Using MACE-MPA-0 within MACE, we calculated the mean nearest-neighbour distance and density of 18 crystals of space group P3m1 that contain nitrogen. The results are collected in the table. Unlike the other columns, the mean atomic mass is determined by the formula alone and not by the calculations.

<table>
<tr><th>crystal</th><th>mean nearest-neighbour distance (Å)</th><th>mean atomic mass (u)</th><th>density (g/cm³)</th></tr>
<tr><td>AlBAsN</td><td>1.805</td><td>32</td><td>4.1</td></tr>
<tr><td>NbMoCN</td><td>2.189</td><td>54</td><td>8.3</td></tr>
<tr><td>Sc3AlGa2N6</td><td>1.991</td><td>32</td><td>4.1</td></tr>
<tr><td>Al2Mo2CN3</td><td>2.089</td><td>37</td><td>6.4</td></tr>
<tr><td>ScAlGa2N4</td><td>1.960</td><td>33</td><td>4.6</td></tr>
<tr><td>Ti2NiCN2</td><td>2.045</td><td>32</td><td>5.8</td></tr>
<tr><td>Ta2NbCN2</td><td>2.219</td><td>82</td><td>12.4</td></tr>
<tr><td>W3Mo5N8</td><td>2.160</td><td>71</td><td>11.9</td></tr>
<tr><td>AlB2N3</td><td>1.606</td><td>15</td><td>3.4</td></tr>
<tr><td>AlInSb2N4</td><td>2.097</td><td>55</td><td>5.5</td></tr>
<tr><td>Ga4InBN6</td><td>1.871</td><td>41</td><td>6.0</td></tr>
<tr><td>AlIn2B5N8</td><td>1.655</td><td>26</td><td>5.1</td></tr>
<tr><td>HfTiTaN3</td><td>2.182</td><td>75</td><td>11.6</td></tr>
<tr><td>Al2In4P3N3</td><td>2.207</td><td>54</td><td>4.8</td></tr>
<tr><td>ZrCrMoN3</td><td>2.146</td><td>47</td><td>7.5</td></tr>
<tr><td>AlGa2InAs2N2</td><td>2.159</td><td>57</td><td>5.3</td></tr>
<tr><td>HfTa3C2N2</td><td>2.244</td><td>97</td><td>14.1</td></tr>
<tr><td>Ga2InN3</td><td>1.983</td><td>49</td><td>6.3</td></tr>
</table>

Crystals with a higher mean atomic mass tend to have a larger mean nearest-neighbour distance. This tendency is not without exceptions. Although Ga4InBN6 has the higher mean atomic mass (41 u against 32 u for Ti2NiCN2), its mean nearest-neighbour distance of 1.871 Å is smaller than that of Ti2NiCN2, 2.045 Å. The mean nearest-neighbour distance ranges from 1.606 Å for AlB2N3 to 2.244 Å for HfTa3C2N2.